Calculations with UPET at the PET-OMat-S level supply the mean nearest-neighbour distance and surface energy of the 12 films that contain tellurium assembled in the table.

| crystal | crystal structure | film | mean nearest-neighbour distance (Å) | surface energy (J/m²) |
|---|---|---|---|---|
| Ta2GeTe(010) | Imm2 | 3.6 Å | 2.6339 | 1.337 |
| ZrTe(001) | Pnma | 10.6 Å | 2.8782 | 0.883 |
| PtTeSe(11-20) | P3m1 | 7.8 Å | 2.5473 | 0.790 |
| CoTe(10-10) | NiAs type | 6.7 Å | 2.5434 | 0.480 |
| Mg3TeSeS(11-20) | P3m1 | 6.4 Å | 2.5154 | 0.386 |
| CdPb4Te4S(11-20) | R3m | 6.6 Å | 2.8842 | 0.317 |
| Pb3Te2Se(10-10) | P-3m1 | 15.5 Å | 3.0388 | 0.284 |
| Zn4TeS3(11-20) | P3m1 | 5.9 Å | 2.3428 | 0.270 |
| MgZn4Te5(11-20) | R3m | 4.3 Å | 2.6251 | 0.196 |
| Pb2TeSe(11-20) | R-3m | 4.5 Å | 2.9160 | 0.167 |
| Sc2Ge2Te4Se(010) | Cm | 5.8 Å | 2.7187 | 0.100 |
| NbTe4(110) | P4/mcc | 18.7 Å | 2.8712 | 0.089 |

No consistent connection between the surface energy and the mean nearest-neighbour distance emerges from these data.